Using UPET at the PET-MAD-S 1.6 level, the lattice parameter a, density and formation energy were worked out for 6 crystals with the half-Heusler structure that contain antimony, as the table shows.

| crystal | a (Å) | density (g/cm³) | formation energy (eV/atom) |
|---|---|---|---|
| MgHgSb | 6.793 | 7.34 | 0.05 |
| YPtSb | 6.579 | 9.46 | -1.37 |
| MgAgSb | 6.510 | 6.11 | -0.26 |
| MgAuSb | 6.483 | 8.36 | -0.48 |
| LiMgSb | 6.340 | 3.99 | -0.46 |
| MgCuSb | 6.180 | 5.90 | -0.33 |

Broadly, the crystals with the higher densities were also those with the larger lattice parameters a. A counterexample came from YPtSb and MgHgSb: with 9.46 g/cm³ the density of YPtSb was higher than the 7.34 g/cm³ of MgHgSb, but its lattice parameter a of 6.579 Å was smaller than 6.793 Å. Among these crystals, MgHgSb had the largest lattice parameter a, at 6.793 Å, and MgCuSb the smallest, at 6.180 Å. Down the group, the lattice parameter a followed no single direction, as the series MgCuSb 6.180 Å, MgAgSb 6.510 Å, MgAuSb 6.483 Å shows.